Below are the mean nearest-neighbour distance, degree of spin polarisation near the Fermi level and formation energy of 8 crystals that contain cobalt, each obtained from a PBE calculation in the unnamed plane-wave code.

```
crystal               mean nearest-neighbour distance (Å)  degree of spin polarisation (%)  formation energy (eV/atom)
Ti3Co3SiGe2 (P-62m)                                 2.448                             4.24                       -0.67
Al2CoIr (P2_1)                                      2.440                            13.34                       -0.62
MgCoAu (Amm2)                                       2.605                            48.84                       -0.03
Fe5Co2Pt3 (P4/mmm)                                  2.555                            54.92                       -0.13
Mn3Co3SbAsP (P-6)                                   2.341                            58.96                       -0.26
FeCoNi2 (P4/mmm)                                    2.480                            59.32                       -0.07
Fe5Co2Pd3 (P4/mmm)                                  2.551                            61.68                       -0.03
MnFe2Co2NiPdPt (R3m)                                2.523                            67.79                        0.06
```

In most cases, the degree of spin polarisation near the Fermi level is higher where the formation energy is higher. MgCoAu runs against this: its formation energy is higher than that of Mn3Co3SbAsP (-0.03 eV/atom against -0.26 eV/atom), yet its degree of spin polarisation near the Fermi level is lower (48.84 % against 58.96 %). Of the listed crystals, 4 contain iron. Their mean degree of spin polarisation near the Fermi level is 60.93 %, against 31.35 % for the remainder. Range of the degree of spin polarisation near the Fermi level: from 4.24 % for Ti3Co3SiGe2 to 67.79 % for MnFe2Co2NiPdPt.